The table lists work function and density of states near the Fermi level for 8 films that contain tantalum. All values were calculated with HSE06 in the unnamed code. Before these calculations, all structures had been relaxed with PBEsol.

| crystal | film | work function (eV) | DOS within 0.2 eV of the Fermi level (states/eV per atom) |
|---|---|---|---|
| HfTa5Nb(100) | 10 Å, Hf at the surface | 3.70 | 1.129 |
| Hf2Ta3(001) | 9 Å, Hf at the surface | 3.40 | 0.769 |
| Zr2Hf4Ta9(001) | 9 Å, Zr at the surface | 3.26 | 0.761 |
| Hf4Ti2Ta9(001) | 9 Å, Ti at the surface | 3.63 | 0.814 |
| ZrTa5Nb(100) | 10 Å, Zr at the surface | 3.61 | 1.047 |
| Ta5NbV(100) | 10 Å, V at the surface | 4.20 | 0.921 |
| Ta6Nb(100) | 10 Å, Ta at the surface | 4.17 | 0.973 |
| Sc2Hf4Ta9(001) | 9 Å, Sc at the surface | 3.26 | 0.795 |

For Hf4Ti2Ta9(001) and ZrTa5Nb(100), the work function is close (3.63 eV, 3.61 eV). The density of states near the Fermi level is 0.814 states/eV per atom for Hf4Ti2Ta9(001) and 1.047 states/eV per atom for ZrTa5Nb(100). Work function and density of states near the Fermi level tend to rise together. Where the work function is larger, the density of states near the Fermi level is mostly higher. Ta5NbV(100) goes against this: its work function is larger than that of HfTa5Nb(100) (4.20 eV against 3.70 eV), yet its density of states near the Fermi level is lower (0.921 states/eV per atom against 1.129 states/eV per atom). The mean work function is 3.45 eV over the 5 crystals that contain hafnium. Over the others it is 3.99 eV.